**Computed formation energy, density and band gap of selected crystals that contain zirconium**

This table collects calculated formation energy, density and band gap for 7 crystals that contain zirconium. All values come from PBEsol calculations carried out in VASP 6.6.1. Calculations with PBEsol usually underestimate band gaps relative to measured values.

\begin{tabular}{lrrrr}
\hline
crystal & structure & formation energy (eV/atom) & density (g/cm³) & band gap (eV) \\
\hline
ZrNi3Si8 & C222 & -0.173 & 5.10 & 0.00 \\
Zr2HfTiSi4Ge4 & C2 & -0.590 & 6.91 & 0.00 \\
ZrAl8Co4 & I4/mmm & -0.534 & 5.14 & 0.00 \\
Zr5HfN8 & R-3m & -1.685 & 6.65 & 0.53 \\
Zr2HfPb3S9 & P3m1 & -1.043 & 5.58 & 0.57 \\
ZrWN2O2 & Pc & -1.833 & 8.52 & 0.84 \\
ZrTiCd2O6 & R3 & -2.387 & 6.13 & 2.20 \\
\hline
\end{tabular}

On the whole, the formation energy is lower where the band gap is larger. One exception is Zr2HfPb3S9: its band gap of 0.57 eV is larger than the 0.53 eV of Zr5HfN8, but its formation energy, −1.043 eV/atom, is higher than that of Zr5HfN8, −1.685 eV/atom.